Shear modulus and lattice parameter a of crystals of space group P-3m1 that contain nitrogen

Below are shear modulus and lattice parameter a for 12 crystals of space group P-3m1 that contain nitrogen. They come from calculations with PET-MAD-S 1.6, carried out in UPET 0.3.1.

```
crystal,shear modulus (GPa),a (Å)
Nb3CN2,86,3.138
YGa2N3,95,3.178
HfTa2N3,100,3.178
Al2W4CN,108,2.873
Ga2InN3,118,3.086
Zr3Mo3C2N4,129,3.099
Ti2NbN3,134,3.019
Zr3HfMo2N6,145,3.083
Sc2AlN3,164,3.075
TaMo2N3,177,2.870
TiMoN2,181,2.893
TaNbN2,184,2.968
```

There is a tendency for the lattice parameter a to go down as the shear modulus goes up, with some exceptions. Compare Zr3HfMo2N6 and Al2W4CN: shear modulus 145 GPa and 108 GPa, lattice parameter a 3.083 Å and 2.873 Å. Here the crystal with the higher shear modulus has the larger lattice parameter a, against the trend.